### Crystals of space group C2, calculated formation energy and density

Calculated values of formation energy and density are given below for 9 crystals of space group C2. All calculations used PET-OMAD-S and were run in UPET.

| crystal | formation energy (eV/atom) | density (g/cm³) |
|---|---|---|
| ZrHfTi2Nb2N6 | -1.693 | 8.4 |
| TeSe5 | -0.005 | 5.7 |
| Ga2In2SbAs2P | -0.209 | 5.4 |
| Al4GaIn5Sb8As2 | -0.116 | 5.1 |
| Sc4AlInN6 | -1.527 | 5.1 |
| Cd2AsP3 | -0.082 | 4.8 |
| Al2Ga4As3P2N | -0.393 | 4.5 |
| LiZnPTe2Se2 | -0.327 | 4.5 |
| Al3Ga6In2SbP12 | -0.302 | 3.9 |

The density shows no clear dependence on the formation energy in these results. For density, the extremes are ZrHfTi2Nb2N6 at 8.4 g/cm³ and Al3Ga6In2SbP12 at 3.9 g/cm³, the former being the highest and the latter the lowest in the table. Averaged over the 5 crystals that contain phosphorus, the density is 4.6 g/cm³. For the others the mean is 6.1 g/cm³. These results say nothing about whether every crystal listed can be synthesised. Some are known only from calculation.